### Calculated lattice parameter a and density of crystals with the antifluorite structure

This table brings together the lattice parameter a and density of 13 crystals with the antifluorite structure. The numbers come from calculations with PBE in VASP. The mean atomic mass listed for each crystal is fixed by its formula and is not an outcome of the calculations.

\begin{tabular}{lrrr}
\hline
crystal & mean atomic mass (u) & a (Å) & density (g/cm³) \\
\hline
Re2Te & 166.7 & 6.13 & 14.4 \\
W2Se & 148.9 & 5.95 & 14.1 \\
Pb2P & 148.5 & 7.12 & 8.2 \\
In2Pt & 141.6 & 6.48 & 10.4 \\
Cs2Sn & 128.2 & 9.30 & 3.2 \\
Ga2Pt & 111.5 & 6.01 & 10.2 \\
Cu2Os & 105.8 & 5.74 & 11.1 \\
K2Pt & 91.1 & 7.68 & 4.0 \\
Ga2Cd & 84.0 & 6.52 & 6.0 \\
Al2Pt & 83.0 & 5.94 & 7.9 \\
Na2Hg & 82.2 & 7.41 & 4.0 \\
Cr2Cd & 72.1 & 6.50 & 5.2 \\
Zn2N & 48.3 & 5.35 & 6.3 \\
\hline
\end{tabular}

Crystals with a higher density mostly have a smaller lattice parameter a, though the trend is not strict. Compare Re2Te with Zn2N: the density is higher for Re2Te (14.4 g/cm³ against 6.3 g/cm³), while the lattice parameter a is larger (6.13 Å against 5.35 Å).

In2Pt does not follow the tendency either. Its density of 10.4 g/cm³ is higher than the 7.9 g/cm³ of Al2Pt, while its lattice parameter a of 6.48 Å is larger than that of Al2Pt, which is 5.94 Å. The largest lattice parameter a belongs to Cs2Sn and the smallest lattice parameter a to Zn2N, with 9.30 Å and 5.35 Å respectively.